**Density of states near the Fermi level and maximum atomic spin moment in a set of films that contain palladium**

Using SIESTA 5.4.2 with PBEsol, the density of states near the Fermi level and maximum atomic spin moment of 8 films that contain palladium were calculated, and they are listed in the following table.

```
crystal	crystal structure	film	DOS within 0.2 eV of the Fermi level (states/eV per atom)	max. spin moment of an atom (μB)
Ni3Pd(010)	P2_1/m	5.4 Å	1.65	0.78
Ni2Pd(11-20)	P-3m1	5.2 Å	1.89	0.87
CoPdO2(11-20)	R-3m	8.4 Å	0.56	1.52
Co4Ni2Pd3(001)	–	12 Å, Ni at the surface	1.42	1.78
FeNi3Pd(100)	–	7 Å, Pd at the surface	1.27	2.86
FeCoPd(110)	I4mm	7.8 Å	1.08	3.09
FePd(10-10)	R-3m	6.2 Å	0.89	3.18
MnPd(110)	CsCl type	17.4 Å	0.49	4.30
```

The maximum atomic spin moment and the density of states near the Fermi level tend to move in opposite directions: a larger maximum atomic spin moment usually goes with a lower density of states near the Fermi level. FeNi3Pd(100) goes against this tendency: its maximum atomic spin moment is larger than that of CoPdO2(11-20) (2.86 μB against 1.52 μB), yet its density of states near the Fermi level is higher (1.27 states/eV per atom against 0.56 states/eV per atom).